VASP 6.6.1 calculations at the vdW-DF-cx level gave the transverse speed of sound, volume per atom and Young's modulus of 7 elemental crystals shown in the table.

| crystal | structure | transverse speed of sound (km/s) | volume per atom (Å³) | Young's modulus (GPa) |
|---|---|---|---|---|
| Co | fcc | 3.5 | 10.43 | 289.4 |
| Se | P3_121 | 1.9 | 24.24 | 50.5 |
| Ir | fcc | 3.3 | 14.22 | 591.4 |
| Ge | diamond | 2.9 | 23.60 | 105.0 |
| Pd | fcc | 2.1 | 14.62 | 143.1 |
| Sn | diamond | 1.9 | 35.28 | 53.5 |
| Pt | fcc | 1.7 | 15.17 | 177.7 |

- Ir has the highest Young's modulus (591.4 GPa) and Se the lowest (50.5 GPa).
- There is a tendency for the volume per atom to be smaller in crystals whose Young's modulus is higher.
- Ir has a higher Young's modulus than Co (591.4 GPa against 289.4 GPa), but its volume per atom is larger (14.22 Å³ against 10.43 Å³).